**Crystals of three elements and their maximum atomic spin moment and degree of spin polarisation near the Fermi level**

The table we put together listed the maximum atomic spin moment and degree of spin polarisation near the Fermi level of 11 crystals of three elements, all calculated with PBEsol in Quantum ESPRESSO.

```
crystal,structure,max. spin moment of an atom (μB),degree of spin polarisation (%)
HfTiN2,P-6m2,0.3,16
Ni2AgAu,P2/m,0.4,63
Co5Si3Ge2,C2/m,0.6,1
Fe2SiGe,P2_1,1.0,50
FeCoB2,Imma,1.2,33
VPd4Ge,P-6m2,1.3,39
FeCoSn2,P2_1,1.5,48
MgCo3O4,C2/m,2.5,98
MnCu2Sn,Ama2,2.6,29
Fe2PdPt,P3m1,2.9,65
MnPtGe,P4_2/mmc,3.7,10
```

For maximum atomic spin moment, the range ran from 0.3 μB for HfTiN2 up to 3.7 μB for MnPtGe. The degrees of spin polarisation near the Fermi level and maximum atomic spin moments in the table did not line up in any clear way.